The 11 crystals of space group P4/mmm in the table below are compared by their maximum zone-centre phonon frequency without LO shift and formation energy. Every entry is a calculated value, obtained with PBEsol as implemented in the unnamed plane-wave code.

```
crystal,"max. phonon at Γ, no LO shift (cm⁻¹)",formation energy (eV/atom)
InAg2Ge,148.7,0.0890
Ta5RuW4,214.7,-0.1742
TiAg3,224.8,0.0238
Ti5Al4Cu,318.3,-0.3547
TiAl2Ru3,344.1,-0.6996
TiAl5Rh,363.4,-0.5529
ZrNbC2,628.9,-0.7783
Hf3TiC4,714.8,-0.9450
BaZr2PbO6,738.0,-2.9310
KSrZr2O6,754.9,-2.9136
Mg2HfNbO6,812.2,-2.4324
```

A higher maximum zone-centre phonon frequency without LO shift usually goes along with a lower formation energy, although the pattern is not strict. One departure from the rule concerns Mg2HfNbO6 and BaZr2PbO6. Although Mg2HfNbO6 has the higher maximum zone-centre phonon frequency without LO shift (812.2 cm⁻¹, compared with 738.0 cm⁻¹), its formation energy of −2.4324 eV/atom is higher than the −2.9310 eV/atom of BaZr2PbO6. The spread in formation energy is bounded by BaZr2PbO6, at −2.9310 eV/atom, and InAg2Ge, at 0.0890 eV/atom. A mean formation energy of −2.7590 eV/atom is found for the 3 entries that contain oxygen, compared with −0.4240 eV/atom for the rest.